The band gaps shown here for 12 crystals that contain aluminium come from HSE03 calculations run in VASP. PBEsol was used beforehand to relax the crystal structures. The mean atomic mass is not a calculated result but follows from the formula.

\begin{tabular}{lrrr}
\hline
crystal & structure & band gap (eV) & mean atomic mass (u) \\
\hline
TiAlIrRu & P4mm & 0.0 & 92.0 \\
Al8Sb4As3P & R3m & 1.0 & 59.9 \\
BaAlGeH & P3m1 & 1.1 & 59.5 \\
Al2SbP & R3m & 0.9 & 51.7 \\
Al7SbAs5P & R3m & 0.8 & 51.2 \\
AlGaInP3 & P3m1 & 1.8 & 50.7 \\
AlI3O9 & P6\_3 & 4.3 & 42.4 \\
Y2ScAlN4 & P2/m & 1.0 & 38.2 \\
Cs2NaAlH6 & Fm-3m & 3.1 & 32.2 \\
NbAlO4 & Pnc2 & 4.4 & 30.6 \\
MgAl2S4 & spinel & 3.3 & 29.5 \\
LiAlS2 & P3m1 & 2.4 & 24.5 \\
\hline
\end{tabular}

The largest band gap in the table belongs to NbAlO4 (4.4 eV), the smallest to TiAlIrRu (0.0 eV). Crystals with a larger band gap mostly have a lower mean atomic mass. Against the tendency, AlI3O9 has a larger band gap than LiAlS2 (4.3 eV against 2.4 eV) and still a mean atomic mass that is higher, 42.4 u against 24.5 u. Of the crystals in the table, 3 contain antimony. Their mean band gap is 0.9 eV, while the remaining ones average 2.4 eV.